Computed change in volume per atom, density of states near the Fermi level and distance to the site's neighbours for point defects in crystals that contain tantalum

I've put the change in volume per atom, density of states near the Fermi level and distance to the site's neighbours of 12 point defects in crystals that contain tantalum into the table below. The figures come from r2SCAN calculations run in the unnamed code.

```
crystal     crystal structure                      defect  change in volume (%)  DOS within 0.4 eV of the Fermi level (states/eV per atom)  mean distance to neighbours (Å)
TaW2Mo2N5               P-6m2                        5% C                 0.076                                                       0.46                            2.183
TiTa3C3                   R3m  Zr-doped, cell of 28 atoms                 1.187                                                       0.37                            2.300
TaC                 rock salt  Rh-doped, cell of 32 atoms                −0.210                                                       0.34                            2.236
TiTaNbC3                 P3m1  Mo-doped, cell of 24 atoms                −0.659                                                       0.33                            2.214
TaSiC2                   P3m1  In-doped, cell of 48 atoms                 1.861                                                       0.20                            2.171
Ta2GaC               P6_3/mmc   V-doped, cell of 32 atoms                −0.912                                                       0.36                            2.079
ScTaNb2Re2               Imm2                    12.5% Zr                 0.836                                                       0.50                            2.730
TaAl4Ir5               P4/mmm  Nb-doped, cell of 40 atoms                 0.041                                                       0.19                            2.866
TaCo3              Cu3Au type                       25% W                −0.914                                                       0.78                            2.517
Ta2NbP3                  Amm2   W-doped, cell of 30 atoms                −0.687                                                       0.18                            2.502
Ta3Mo3N4                 P4mm                       25% O                 0.353                                                       0.31                            2.223
TaWN2                    Pmm2  Bi-doped, cell of 24 atoms                 4.064                                                       0.33                            2.456
```

The distance to the site's neighbours ranges from 2.079 Å for V-doped Ta2GaC up to 2.866 Å for Nb-doped TaAl4Ir5. The distance to the site's neighbours and the density of states near the Fermi level seem to vary quite independently of each other in these crystals. The mean distance to the site's neighbours is 2.200 Å for the 5 crystals that contain carbon and 2.497 Å for all the others.